**Table of mean nearest-neighbour distance and surface energy for a set of films with (100) faces**

The table below lists the mean nearest-neighbour distance and surface energy of 20 films with (100) faces, all calculated with MACE-MPA-0 in MACE.

| crystal | crystal structure | film | mean nearest-neighbour distance (Å) | surface energy (J/m²) |
|---|---|---|---|---|
| Pb6SeS5(100) | C2/m | 12.8 Å | 2.79 | 0.234 |
| TaW(100) | C2/m | 11.2 Å | 2.74 | 3.342 |
| TiAl3(100) | I4/mmm | 9.6 Å | 2.69 | 1.758 |
| CdBiS2Br(100) | C2/m | 13.2 Å | 2.63 | 0.246 |
| NbV(100) | Cmmm | 6.4 Å | 2.62 | 2.220 |
| Ga3In2As5(100) | C2 | 18.5 Å | 2.55 | 0.707 |
| GaNi2Bi(100) | Pmn2_1 | 6.1 Å | 2.47 | 0.971 |
| NiGe(100) | Pnma | 5.4 Å | 2.36 | 1.413 |
| MgZn4S5(100) | I-4 | 17.1 Å | 2.31 | 0.830 |
| MnRuP2(100) | Pmn2_1 | 5.9 Å | 2.26 | 1.523 |
| Cu2GeS3(100) | Imm2 | 9.4 Å | 2.24 | 0.352 |
| ScNbB2(100) | Pmn2_1 | 4.7 Å | 2.06 | 2.348 |
| HfO2(100) | P4_2/nmc | 14.4 Å | 2.04 | 0.996 |
| HfTiO4(100) | C2/m | 10.0 Å | 1.98 | 1.093 |
| IrO2(100) | rutile | 11.3 Å | 1.97 | 1.751 |
| Si3GeC2(100) | Imm2 | 9.7 Å | 1.97 | 1.286 |
| TiSnO4(100) | Pmn2_1 | 7.7 Å | 1.93 | 1.546 |
| VGeO4(100) | Cmmm | 6.3 Å | 1.84 | 0.568 |
| SiC(100) | Pmma | 7.5 Å | 1.77 | 1.571 |
| SiO2(100) | rutile | 4.2 Å | 1.71 | 0.958 |

Pb6SeS5(100) stands out with the largest mean nearest-neighbour distance in the table (2.79 Å), and SiO2(100) has the smallest mean nearest-neighbour distance (1.71 Å). Across this set, knowing the surface energy of a crystal says little about its mean nearest-neighbour distance. Take TiAl3(100) and IrO2(100). Their surface energy is almost the same, 1.758 J/m² and 1.751 J/m², but the mean nearest-neighbour distance comes out clearly different, 2.69 Å and 1.97 Å.